**Crystals of space group Amm2 and their calculated longitudinal speed of sound and shear modulus**

For 9 crystals of space group Amm2, the table gives the longitudinal speed of sound and shear modulus. These are calculated values, obtained with PET-OMat-S in UPET 0.3.1.

```
crystal	longitudinal speed of sound (km/s)	shear modulus (GPa)
Al4PN3	9.1	77.36
Ni3Pd2IrSi3	5.4	69.06
Co3Ir3W2	5.4	157.35
Sc5ZrGaTe2	4.9	39.54
GaB3Sb4	4.9	48.65
Cd3CoS4	4.3	21.19
MgZnCd2Se4	3.9	18.28
Ni2CuAu3Sn2	3.3	25.82
Ge3Pb4C	2.9	15.55
```

The longitudinal speed of sound ranges from 2.9 km/s for Ge3Pb4C up to 9.1 km/s for Al4PN3. If we compare two crystals, the one with the higher shear modulus will in most cases also have the higher longitudinal speed of sound. Co3Ir3W2 and Al4PN3 go against this. Although Co3Ir3W2 has the higher shear modulus of the two (157.35 GPa and 77.36 GPa), its longitudinal speed of sound of 5.4 km/s is lower than the 9.1 km/s of Al4PN3.